Calculated values of band gap, density and lattice parameter a for 8 crystals with the rock-salt structure that contain oxygen follow. Method: PBEsol, program: unnamed code.

```
crystal  band gap (eV)  density (g/cm³)  a (Å)
CaO                3.5              3.4  4.767
MnO                0.0              5.8  4.335
MgO                4.6              3.6  4.215
BaO                1.8              6.2  5.490
SrO                3.2              5.1  5.122
CoO                0.0              6.9  4.171
FeO                0.0              6.2  4.246
CdO                0.0              8.3  4.691
```

MgO 4.6 eV, CaO 3.5 eV, SrO 3.2 eV, BaO 1.8 eV. The band gap decreases at every step down the group. As a rule, the entries with larger band gaps show lower densities. The trend breaks for BaO and MnO. Although the band gap of BaO is larger, at 1.8 eV against 0.0 eV, its density of 6.2 g/cm³ is higher than the 5.8 g/cm³ of MnO.